### Calculated change in volume per atom and distance to the site's neighbours of vanadium-doped crystals that contain carbon

The table below gives the change in volume per atom and distance to the site's neighbours for 7 vanadium-doped crystals that contain carbon. All values were obtained from r2SCAN calculations carried out in the unnamed code.

```
crystal    crystal structure                     defect  change in volume (%)  mean distance to neighbours (Å)
Ti3AlC2             P6_3/mmc  V-doped, cell of 48 atoms                 -0.68                           1.9985
SiC                      R3m  V-doped, cell of 70 atoms                  0.56                           1.9685
Ta2GaC              P6_3/mmc  V-doped, cell of 32 atoms                 -0.91                           2.0789
HfTi3C2N2                 Pm  V-doped, cell of 32 atoms                 -0.67                           2.1335
GaMo2C              P6_3/mmc  V-doped, cell of 32 atoms                 -0.72                           2.0221
Zr2Ta5C7                C2/m  V-doped, cell of 28 atoms                 -0.95                           2.2370
Hf2TiC3                 Cmmm  V-doped, cell of 24 atoms                 -0.87                           2.2312
```

For the majority of entries, a crystal whose distance to the site's neighbours is larger than that of another has a smaller change in volume per atom. This trend is not without exceptions. V-doped HfTi3C2N2 has a larger distance to the site's neighbours than V-doped GaMo2C (2.1335 Å against 2.0221 Å), yet its change in volume per atom is larger (-0.67 % against -0.72 %). Values of the change in volume per atom span the interval between -0.95 %, found for V-doped Zr2Ta5C7, and 0.56 %, found for V-doped SiC.